**Crystals that contain ruthenium: mean nearest-neighbour distance and shear modulus**

Set out below are the mean nearest-neighbour distance and shear modulus of 12 crystals that contain ruthenium. Every value was calculated with MACE 0.3.16, using MACE-MPA-0.

```
crystal             mean nearest-neighbour distance (Å)  shear modulus (GPa)
CoPtRu2Si8 (P4mm)                                 2.401                 32.3
Al5Ru (Amm2)                                      2.658                 34.3
Co3RuSi8 (C2/m)                                   2.329                 36.6
PtRuW6 (P4/mmm)                                   2.782                 39.5
Sr2HfRuO6 (C2/m)                                  2.132                 53.4
Mg3RuC4 (Immm)                                    1.828                 53.6
Ba2TiRuO6 (C2/m)                                  2.152                 63.2
AlNiCuRu (P4mm)                                   2.502                 65.2
NiRu3SiGe (Pmn2_1)                                2.444                 75.7
AgRu3 (P4/mmm)                                    2.676                 88.1
Zr3CoRuWSi3 (Pm)                                  2.542                 88.3
NiRu2 (C2/m)                                      2.557                124.0
```

Of the crystals in the table, PtRuW6 has the largest mean nearest-neighbour distance, at 2.782 Å, and Mg3RuC4 the smallest, at 1.828 Å. As far as these crystals are concerned, the mean nearest-neighbour distance and the shear modulus seem to vary independently. Consider Al5Ru and AgRu3. Their mean nearest-neighbour distances are nearly equal, 2.658 Å against 2.676 Å, whereas their shear moduli, 34.3 GPa against 88.1 GPa, are not.

Calculations of this kind do not reveal whether all of these crystals can actually be made, and some of them exist only on paper.